Minimum direct gaps of crystals with the fluorite structure

This table covers 12 crystals with the fluorite structure. Its columns give the minimum direct gaps, computed with HSE06@PBE using GPAW. Before these calculations, the crystal structures had been relaxed. The method for that was PBE. The mean atomic mass is not a calculated result. It follows directly from the formula.

| crystal | mean atomic mass (u) | minimum direct gap (eV) |
|---|---|---|
| BaBr2 | 99.0 | 5.8 |
| SrBr2 | 82.5 | 5.6 |
| PbF2 | 81.7 | 5.9 |
| BaF2 | 58.4 | 8.7 |
| SrCl2 | 52.8 | 6.8 |
| SnF2 | 52.2 | 4.6 |
| CdF2 | 50.1 | 5.5 |
| SrF2 | 41.9 | 8.9 |
| ZrO2 | 41.1 | 5.6 |
| CaF2 | 26.0 | 9.5 |
| SiO2 | 20.0 | 3.6 |
| BeF2 | 15.7 | 9.5 |

Now compare the minimum direct gap with the mean atomic mass. In this table there is no clear relation between them.